We calculated Drude plasma energy, product of resistivity and mean free path, lattice parameter a and density for 8 crystals of the CsCl type. The method was r2SCAN, and the program was the unnamed code.

| crystal | Drude plasma energy (eV) | resistivity × mean free path (×10⁻¹⁶ Ω m²) | a (Å) | density (g/cm³) |
|---|---|---|---|---|
| AlPt | 8.25 | 8.06 | 3.066 | 12.791 |
| MgPd | 7.79 | 8.06 | 3.157 | 6.901 |
| TiNb | 7.64 | 4.00 | 3.260 | 6.749 |
| MgRh | 7.20 | 7.72 | 3.090 | 7.160 |
| NiMo | 6.61 | 5.09 | 2.972 | 9.786 |
| VRu | 6.08 | 5.11 | 2.986 | 9.483 |
| VRe | 5.44 | 10.40 | 3.021 | 14.285 |
| NaSr | 4.73 | 16.14 | 4.541 | 1.962 |

The highest density belongs to VRe. The lowest belongs to NaSr. On the whole, the lattice parameter a drops as the density rises. AlPt and VRu go against the tendency. The density is higher for AlPt, at 12.791 g/cm³ against 9.483 g/cm³. Its lattice parameter a is still larger, at 3.066 Å against 2.986 Å. VRe and NiMo are another exception. VRe has the higher density, at 14.285 g/cm³ against 9.786 g/cm³. Yet its lattice parameter a is larger, at 3.021 Å against 2.972 Å.